# Calculated defect formation energy, outward shift of the neighbours and maximum shift of a host atom of point defects in crystals that contain rhodium

The table covers 10 point defects in crystals that contain rhodium. Its columns give the defect formation energy, outward shift of the neighbours and maximum shift of a host atom, as calculated with PET-OMAD-S in UPET.

| crystal | crystal structure | defect | defect formation energy (eV) | mean outward shift of neighbours (Å) | max. shift of a host atom (Å) |
|---|---|---|---|---|---|
| Al3Rh | Cu3Au type | Al vacancy, cell of 31 atoms | 0.5 | -0.04 | 0.151 |
| CuRh2N2Cl2 | R3m | Cu-on-Rh antisite (site 2 of 2), cell of 28 atoms | 0.8 | 0.07 | 0.117 |
| Pt5Rh3 | I4/mmm | Rh vacancy (next to 10 Pt and 2 Rh), cell of 31 atoms | 1.0 | -0.03 | 0.046 |
| Li2GaRh | F-43m | Rh-on-Ga antisite, cell of 32 atoms | 1.7 | 0.01 | 0.046 |
| LaRhGe3 | Fmm2 | Ge vacancy (4-fold site), +1.2% biaxial strain in the (110) plane, cell of 24 atoms | 1.7 | 0.07 | 0.143 |
| CdRh2Sn | Heusler | Sn vacancy, cell of 31 atoms | 2.5 | 0.08 | 0.117 |
| Zr2Rh3Mo | R-3m | Rh vacancy, cell of 23 atoms | 2.7 | -0.03 | 0.112 |
| Al3Rh2Ru | P4/mmm | Ru-on-Al antisite (14-fold site), cell of 24 atoms | 2.9 | 0.01 | 0.064 |
| Al5Rh | Amm2 | Rh vacancy, cell of 35 atoms | 2.9 | -0.02 | 0.133 |
| ScRh3B | Pm-3m | Rh-on-Sc antisite, cell of 40 atoms | 5.2 | -0.07 | 0.068 |

Knowing the defect formation energy of a crystal in this table says little about its maximum shift of a host atom. Only neutral defects are considered. The pure elements serve as the source and sink of the exchanged atoms.